Using the unnamed code at the r2SCAN level, we have calculated the Poisson's ratio and lattice parameter a of 8 crystals with the cubic Laves structure, and the table below sets them side by side.

\begin{tabular}{lrr}
\hline
crystal & Poisson's ratio & a (Å) \\
\hline
ThNi2 & 0.36 & 7.275 \\
ThPt2 & 0.33 & 7.800 \\
V2W & 0.32 & 6.962 \\
LuNi2 & 0.32 & 7.003 \\
ScIr2 & 0.30 & 7.359 \\
NbZn2 & 0.24 & 7.070 \\
TiZn2 & 0.23 & 7.076 \\
CaAl2 & 0.19 & 7.985 \\
\hline
\end{tabular}

The Poisson's ratio is highest for ThNi2, where it reaches 0.36, and lowest for CaAl2, where it comes to 0.19. Comparing the Poisson's ratio with the lattice parameter a, we find no clear pattern connecting the two for these crystals.